### Calculated density, lattice parameter c and band gap for crystals of space group P-4m2

For 10 crystals of space group P-4m2, we calculated the density, lattice parameter c and band gap with rSCAN, running GPAW 26.7.0. Here is what came out. The mean atomic mass needs no calculation, since the formula fixes it.

```
crystal  density (g/cm³)   c (Å)  band gap (eV)  mean atomic mass (u)
GaAlSb2            4.861  6.1418            0.7                  85.1
HgCdTe2            6.671  6.5535            0.3                 142.1
TlCuS2             6.206  5.5818            0.0                  83.0
CdHgS2             6.084  5.8913            0.7                  94.3
Al2AsP             3.067  5.5729            1.6                  40.0
Ga2AsP             4.696  5.5763            1.5                  61.3
InCuSe2            5.689  5.7796            0.0                  84.1
HfSiC2             7.327  4.7942            0.0                  57.6
In2AsP             5.174  5.9935            0.5                  83.9
HgCdSe2            6.681  6.1507            0.2                 117.7
```

Where the lattice parameter c is larger, the mean atomic mass is usually higher too. Compare GaAlSb2 with CdHgS2. The lattice parameter c is larger for GaAlSb2 (6.1418 Å against 5.8913 Å), but the mean atomic mass of GaAlSb2 is lower (85.1 u against 94.3 u). The mean lattice parameter c is 6.1985 Å among the 3 crystals that contain cadmium and 5.6343 Å among those that don't.